# Films that contain silicon: minimum direct gap and ionisation energy

The minimum direct gap and ionisation energy shown here for 16 films that contain silicon come from PBEsol calculations run in CP2K. All calculations start from structures relaxed with r2SCAN.

\begin{tabular}{lrrrr}
\hline
crystal & crystal structure & film & minimum direct gap (eV) & ionisation energy (eV) \\
\hline
ZnSi2SnO6(001) & C2/c & 5.1 Å & 4.0 & 6.81 \\
SiO2(001) & C2/c & 10.3 Å & 1.9 & 6.76 \\
SiGeO4(001) & P-42\_1m & 16.7 Å & 1.0 & 6.41 \\
Ge2SiN4(010) & P2\_1/m & 6.0 Å & 1.4 & 6.19 \\
Li2SiO3(110) & Cmc2\_1 & 14.0 Å & 4.4 & 5.75 \\
CuSi2N3(110) & Cmc2\_1 & 4.7 Å & 2.7 & 5.53 \\
Si3Ge2(001) & C2/m & 5.4 Å, H-capped & 2.2 & 5.29 \\
Sr2HfSiO6(110) & Fm-3m & 5.5 Å & 1.6 & 4.83 \\
Si3Sn(11-20) & P3m1 & 8.0 Å, H-capped & 2.0 & 4.75 \\
Si5Sn(11-20) & P3m1 & 8.0 Å, H-capped & 1.2 & 4.64 \\
NbSi3C4(11-20) & R3m & 6.3 Å & 0.3 & 4.56 \\
SiSn(0001) & P-6m2 & 7.0 Å, H-capped & 0.5 & 4.48 \\
Si2GeSnC2(100) & I-4m2 & 3.5 Å & 0.4 & 4.14 \\
SiGe2(001) & C2/c & 9.7 Å, H-capped & 0.9 & 4.13 \\
HfSiC2(11-20) & R3m & 9.9 Å & 0.9 & 3.75 \\
HfSi2C3(110) & Cmc2\_1 & 14.9 Å & 0.4 & 3.73 \\
\hline
\end{tabular}

As a rule, a higher ionisation energy goes with a larger minimum direct gap in this table, though not in every case. SiGeO4(001) and Si3Sn(11-20) go against this tendency. The ionisation energy of SiGeO4(001) is higher (6.41 eV against 4.75 eV), but its minimum direct gap is smaller (1.0 eV against 2.0 eV). Similarly, the ionisation energy of NbSi3C4(11-20) (4.56 eV) is higher than that of HfSiC2(11-20) (3.75 eV), and yet the minimum direct gap of NbSi3C4(11-20), 0.3 eV, is smaller than the 0.9 eV of HfSiC2(11-20).